I ran PBEsol calculations in Quantum ESPRESSO 7.5 for 6 crystals of space group Fm-3m that contain palladium and collected their density, formation energy and mean nearest-neighbour distance in the table below.

| crystal | density (g/cm³) | formation energy (eV/atom) | mean nearest-neighbour distance (Å) |
|---|---|---|---|
| Au7Pd | 18.546 | −0.04 | 2.86 |
| Co3Pd | 9.968 | 0.21 | 2.48 |
| Cs2PdF6 | 4.491 | −2.15 | 2.21 |
| Rb2PdF6 | 4.146 | −2.12 | 2.17 |
| Na2PdF6 | 3.664 | −1.95 | 2.11 |
| K2PdF6 | 3.541 | −2.11 | 2.14 |

Density and mean nearest-neighbour distance broadly move together. Most crystals with a higher density also have a larger mean nearest-neighbour distance. An example against the trend: Na2PdF6 has a higher density than K2PdF6, 3.664 g/cm³ compared with 3.541 g/cm³, and still a smaller mean nearest-neighbour distance, 2.11 Å compared with 2.14 Å. Along the series Na2PdF6 2.11 Å, K2PdF6 2.14 Å, Rb2PdF6 2.17 Å, Cs2PdF6 2.21 Å, only one element changes, moving down its group, and the mean nearest-neighbour distance rises at every step. Au7Pd has the largest mean nearest-neighbour distance in the table, at 2.86 Å, and Na2PdF6 the smallest mean nearest-neighbour distance, at 2.11 Å.